## Minimum direct gap and mean nearest-neighbour distance in crystals that contain strontium

The table below lists the minimum direct gap and mean nearest-neighbour distance of 8 crystals that contain strontium. I calculated all values with vdW-DF3-opt1 in Quantum ESPRESSO.

```
crystal   structure  minimum direct gap (eV)  mean nearest-neighbour distance (Å)
SrMg2AsP       P3m1                    1.893                                 2.73
SrZrO3         R-3c                    3.749                                 2.17
SrHfO3         R-3c                    4.224                                 2.16
SrSnO3         R-3c                    2.046                                 2.15
SrTiO3         R-3c                    2.018                                 2.09
SrPtTeO6       P312                    2.307                                 2.04
SrZnO2         R-3m                    3.037                                 1.93
SrC2           C2/m                    2.538                                 1.75
```

I looked for a link between the mean nearest-neighbour distance and the minimum direct gap in these crystals and did not find a clear one.